All entries are calculated values: the outward shift of the neighbours, maximum shift of a host atom and defect formation energy of 10 point defects in crystals that contain silicon, computed with PBEsol using GPAW.

| crystal | crystal structure | defect | mean outward shift of neighbours (Å) | max. shift of a host atom (Å) | defect formation energy (eV) |
|---|---|---|---|---|---|
| Cr2MoSi6 | C222 | Cr-on-Mo antisite, cell of 36 atoms | 0.0 | 0.05 | 0.24 |
| SiGeN2O | Cm | Ge vacancy, cell of 29 atoms | -0.1 | 0.51 | 10.18 |
| Si2Ge9Sn | P3m1 | Ge-on-Si antisite (site 1 of 2), cell of 36 atoms | 0.0 | 0.05 | -0.08 |
| Si | diamond | Si vacancy, cell of 53 atoms | -0.2 | 0.18 | 3.04 |
| SiGe11 | P3m1 | Si-on-Ge antisite (site 7 of 11), cell of 36 atoms | 0.0 | 0.04 | -0.06 |
| Si5Sn3 | P-43m | Si vacancy (next to 4 Si), cell of 31 atoms | -0.6 | 0.59 | 3.43 |
| Si5Ge3 | Cm | Ge vacancy (site 2 of 3), cell of 31 atoms | -0.3 | 0.40 | 3.33 |
| Si2GeC | P3m1 | Si-on-Ge antisite (site 2 of 2), cell of 32 atoms | 0.0 | 0.04 | -0.29 |
| Si3Ge3N8 | R-3m | Si-on-Ge antisite, cell of 28 atoms | -0.1 | 0.07 | -2.43 |
| Si3Ge | R3m | Si-on-Ge antisite (site 1 of 2), cell of 32 atoms | 0.0 | 0.04 | 0.03 |

The defect formation energy ranges from -2.43 eV for the Si-on-Ge antisite in Si3Ge3N8 to 10.18 eV for the Ge vacancy in SiGeN2O. Defect formation energy and maximum shift of a host atom are positively correlated in this set: crystals whose defect formation energy is higher mostly have a larger maximum shift of a host atom. The Si-on-Ge antisite in Si3Ge and the Si-on-Ge antisite in Si3Ge3N8 run counter to this tendency. With 0.03 eV, the Si-on-Ge antisite in Si3Ge has a higher defect formation energy than the Si-on-Ge antisite in Si3Ge3N8 with -2.43 eV, but a smaller maximum shift of a host atom: 0.04 Å compared with 0.07 Å.